For 9 crystals that contain magnesium, the table gives the elastic constant C44, longitudinal speed of sound and elastic constant C11 calculated with MACE-MPA-0 in MACE.

| crystal | C44 (GPa) | longitudinal speed of sound (km/s) | C11 (GPa) |
|---|---|---|---|
| Y2Mg3Bi4 (P-43m) | 2 | 2.98 | 59.6 |
| MgGeSe3 (R-3) | 10 | 3.78 | 78.6 |
| Mg2HgSeS2 (P3m1) | 12 | 4.04 | 75.1 |
| Mg4InSb (R-3m) | 15 | 4.10 | 59.3 |
| MgTe (zinc blende) | 16 | 3.74 | 45.3 |
| MgRh4O8 (R3m) | 25 | 5.09 | 174.3 |
| MgZr2P3Cl (P4/mmm) | 35 | 6.53 | 177.3 |
| Mg4SiGeO8 (I-4) | 64 | 6.84 | 121.2 |
| Mg4SiSnO8 (F-43m) | 98 | 8.06 | 238.2 |

The highest longitudinal speed of sound in the table belongs to Mg4SiSnO8 (8.06 km/s), the lowest to Y2Mg3Bi4 (2.98 km/s). Where the elastic constant C44 is higher, the longitudinal speed of sound tends to be higher too.

MgTe and Mg2HgSeS2 go against this tendency. The elastic constant C44 of MgTe is higher (16 GPa against 12 GPa), but its longitudinal speed of sound is lower (3.74 km/s against 4.04 km/s). Averaged over the 3 crystals that contain oxygen, the longitudinal speed of sound is 6.66 km/s. For the rest it is 4.20 km/s.